**Lattice parameter c, lattice parameter b and mean nearest-neighbour distance across crystals of space group P1 that contain platinum**

For each of 16 crystals of space group P1 that contain platinum, the table shows the lattice parameter c, lattice parameter b and mean nearest-neighbour distance. These are calculated values (PBEsol, VASP 6.6.1).

```
crystal	c (Å)	b (Å)	mean nearest-neighbour distance (Å)
Al3Pd2Pt2Ge	4.8876	4.876	2.5812
Al3PdPt3Ge	4.8957	4.888	2.5880
AuPtGe7Sn	6.0619	6.010	2.6151
AuPtGe5Sn3	6.1895	6.167	2.6504
Pt3Te2Se2S2	6.1970	6.170	2.5051
Ag2Au3Pt5	6.3259	5.603	2.7753
AgAu3Pt	6.3910	5.697	2.8184
AuPtGe2Sn6	6.4459	6.386	2.7242
PdPt3Te7Se	6.5302	6.530	2.6645
Pt8SeS7	6.6158	6.457	2.3150
Pd5Pt3Se8	6.9180	6.710	2.4303
Pd3Pt5Se8	6.9244	6.718	2.4295
PdPt7Si7Ge	7.2050	5.953	2.4284
La9Pd4Pt2	7.7391	7.715	2.9572
La9Pd2Pt4	7.7445	7.727	2.9623
La9Pd5Pt	7.7502	7.705	2.9562
```

There is a clear tendency here. Where the lattice parameter c is larger, the lattice parameter b is usually larger too. PdPt7Si7Ge and AuPtGe2Sn6 are an exception. PdPt7Si7Ge has a larger lattice parameter c than AuPtGe2Sn6 (7.2050 Å and 6.4459 Å), but a smaller lattice parameter b (5.953 Å and 6.386 Å).